Lattice parameter a, formation energy and density for a set of crystals of space group P4/nmm that contain arsenic

The following table collects the calculated lattice parameter a, formation energy and density of 12 crystals of space group P4/nmm that contain arsenic. The calculations were carried out in UPET 0.3.1 at the PET-OMAD-S level.

```
crystal   a (Å)  formation energy (eV/atom)  density (g/cm³)
LaIr2As2   4.26                     -0.7573            12.12
WSiAs      3.46                     -0.1749            10.49
TaSiAs     3.48                     -0.5885             9.92
Cu2As      3.76                      0.0114             8.14
MoSiAs     3.45                     -0.3679             7.30
LaCuAs2    3.98                     -0.8865             7.21
YCuAs2     3.86                     -0.8746             6.93
NbSiAs     3.48                     -0.6739             6.83
ZrCuSiAs   3.64                     -0.6878             6.80
ScCuAs2    3.75                     -0.7593             6.56
YCuAsP     3.78                     -0.9624             6.24
LiBeAs     3.71                     -0.4987             3.57
```

The lattice parameter a ranges from 3.45 Å for MoSiAs to 4.26 Å for LaIr2As2. A higher formation energy goes, as a rule, with a smaller lattice parameter a. The tendency does not hold for Cu2As and NbSiAs. With a formation energy of 0.0114 eV/atom, Cu2As exceeds NbSiAs (-0.6739 eV/atom), but the lattice parameter a of Cu2As, 3.76 Å, is larger than that of NbSiAs, 3.48 Å.